This table gives the density and lattice parameter a of 17 crystals of space group P3m1 that contain carbon. Every value was computed with rev-vdW-DF2 using VASP.

\begin{tabular}{lrr}
\hline
crystal & density (g/cm³) & a (Å) \\
\hline
Ge2Sn2Pb3C3 & 7.6 & 3.671 \\
TiPbC2 & 6.8 & 3.564 \\
ZrGeSnC & 6.0 & 3.483 \\
Zr3Ta3Ge2C4 & 8.0 & 3.400 \\
GeSnC2 & 6.5 & 3.364 \\
TiPbSeC & 6.9 & 3.319 \\
TaSiC2 & 7.8 & 3.226 \\
NbSiC2 & 4.9 & 3.223 \\
SiPbCO & 7.5 & 3.205 \\
Nb2Mo2P3C & 7.1 & 3.169 \\
HfSi5SnC5 & 5.4 & 3.109 \\
Si4GeSnC4 & 4.4 & 3.092 \\
NbSi3SnC3 & 5.1 & 3.091 \\
Si8GeC7 & 3.3 & 3.071 \\
Ti7SiC8 & 4.0 & 2.989 \\
GeC & 5.5 & 2.890 \\
SiGe2C3 & 4.7 & 2.868 \\
\hline
\end{tabular}

Zr3Ta3Ge2C4 has the highest density in the table, at 8.0 g/cm³, and Si8GeC7 the lowest, at 3.3 g/cm³. Lattice parameter a and density tend to rise together here: where the lattice parameter a is larger, the density is usually higher too. TiPbC2 and TaSiC2 run against this tendency: TiPbC2 has the larger lattice parameter a of the two (3.564 Å against 3.226 Å), yet its density is lower (6.8 g/cm³ against 7.8 g/cm³).

Some of these crystals exist only on paper. Calculations of this kind cannot show whether all of them can be made.